Below are the outward shift of the neighbours, maximum shift of a host atom and defect formation energy of 9 point defects in crystals that contain aluminium. The values are results of SevenNet-l3i5 calculations carried out with SevenNet 0.13.0.

| crystal | crystal structure | defect | mean outward shift of neighbours (Å) | max. shift of a host atom (Å) | defect formation energy (eV) |
|---|---|---|---|---|---|
| Al5InN6 | Cm | N vacancy (site 5 of 6), cell of 35 atoms | −0.09 | 0.53 | 4.03 |
| Al3InO6 | R3 | In-on-Al antisite (site 1 of 3), cell of 40 atoms | 0.17 | 0.21 | 4.75 |
| Ti2AlCu | Pmmm | Cu vacancy, cell of 31 atoms | −0.03 | 0.20 | 1.50 |
| Al2SbP | P-4m2 | Al-on-Sb antisite, cell of 32 atoms | −0.06 | 0.12 | 1.52 |
| Sc2AlInN4 | Cm | Sc-on-Al antisite, cell of 32 atoms | 0.10 | 0.12 | −1.87 |
| Al4C3 | R-3m | C vacancy (6-fold site), −1.5% biaxial strain in the (0001) plane, cell of 27 atoms | 0.01 | 0.08 | 2.41 |
| Al7Cu | C2/m | Cu vacancy, cell of 31 atoms | −0.01 | 0.04 | 0.52 |
| AlCo | CsCl type | Co vacancy, cell of 31 atoms | −0.03 | 0.03 | 1.00 |
| AlGa2As3 | I-4m2 | Ga-on-Al antisite, cell of 54 atoms | 0.01 | 0.01 | 0.30 |

The values show no clear connection between defect formation energy and outward shift of the neighbours. For the 3 crystals that contain indium, the mean outward shift of the neighbours is 0.06 Å. The rest have a mean of −0.02 Å. With 0.17 Å, the In-on-Al antisite in Al3InO6 has the largest outward shift of the neighbours in the table, while the N vacancy in Al5InN6 has the smallest, −0.09 Å. The defect energies refer to neutral defects, with atoms exchanged with the pure elements.